Point defects in crystals that contain oxygen: maximum gap near the Fermi level and maximum atomic spin moment

The table below lists the maximum gap near the Fermi level and maximum atomic spin moment of 9 point defects in crystals that contain oxygen, which we calculate with r2SCAN+D3(BJ)-ATM in the unnamed code. We take the structures from an earlier relaxation with r2SCAN.

| crystal | crystal structure | defect | max. gap near the Fermi level (eV) | max. spin moment of an atom (μB) |
|---|---|---|---|---|
| Sr2ZnMoO6 | I4/m | O vacancy (6-fold site), cell of 29 atoms | 1.880 | 0.5 |
| Sc2AlGaO6 | Cm | N-doped, cell of 40 atoms | 1.892 | 0.5 |
| TiO2 | P4_2/mnm | Br-doped, cell of 48 atoms | 2.084 | 0.1 |
| Ba2LaNbO6 | C2/m | La vacancy, cell of 39 atoms | 2.473 | 0.6 |
| YScSi2O7 | C2 | Bi-doped, cell of 33 atoms | 2.924 | 0.3 |
| TaNbO5 | P1 | Ti-doped, cell of 42 atoms | 3.061 | 0.1 |
| ZrO2 | I4_1/amd | La-doped, cell of 54 atoms | 4.132 | 0.1 |
| Mg2HfGeO6 | R3 | Ga-doped, cell of 40 atoms | 4.698 | 0.1 |
| YAlO3 | R32 | Mg-doped, cell of 40 atoms | 4.773 | 0.1 |

Mg-doped YAlO3 shows the largest maximum gap near the Fermi level in the table, at 4.773 eV, while the O vacancy in Sr2ZnMoO6 has the smallest, at 1.880 eV. As a rule, where the maximum gap near the Fermi level is larger, the maximum atomic spin moment is smaller. The tendency does not hold for Bi-doped YScSi2O7 and Br-doped TiO2. With 2.924 eV against 2.084 eV, Bi-doped YScSi2O7 has the larger maximum gap near the Fermi level, yet its maximum atomic spin moment (0.3 μB) is larger than that of Br-doped TiO2 (0.1 μB).